This record gives calculated work function and density of states near the Fermi level for 14 films that contain aluminium. The calculations were run in CP2K with PBEsol. All calculations used structures previously relaxed at the PBE level.

```
crystal,crystal structure,film,work function (eV),DOS within 0.2 eV of the Fermi level (states/eV per atom)
HfAl(11-20),WC type,10.7 Å,3.346,0.595
HfNbAlC(11-20),P-3m1,8.0 Å,3.443,0.665
Al6GaIn(100),–,"13 Å, In at the surface",4.035,0.420
AlRuW(11-20),P3m1,4.2 Å,4.107,0.967
Al3Pt2(0001),P-3m1,10.5 Å,4.199,0.187
Al2Cu(001),C2/m,18.0 Å,4.437,0.347
Al6CuPt2(10-10),P-3m1,7.2 Å,4.438,0.440
Al2Pt3(111),–,"12 Å, Al at the surface",4.696,0.651
Al3Ru5Ge2(110),–,"11 Å, Ge at the surface",4.843,0.817
AlPt(110),P4/mmm,11.4 Å,4.926,0.288
Ti2Al3Ru5(110),–,"11 Å, Ti at the surface",4.927,0.702
AlNi(110),CsCl type,6.1 Å,4.942,0.554
Al2CoRh(110),P4/mmm,6.2 Å,4.960,0.578
AlRu(110),CsCl type,12.7 Å,4.977,0.935
```

Across these crystals, the work function gave no useful indication of the density of states near the Fermi level. Al2CoRh(110) and AlRu(110) had nearly the same work function (4.960 eV and 4.977 eV) but clearly different density of states near the Fermi level: 0.578 states/eV per atom against 0.935 states/eV per atom. The 4 crystals that contain ruthenium had a mean density of states near the Fermi level of 0.855 states/eV per atom, the others one of 0.472 states/eV per atom. The highest density of states near the Fermi level in the table belonged to AlRuW(11-20), at 0.967 states/eV per atom, and the lowest to Al3Pt2(0001), at 0.187 states/eV per atom.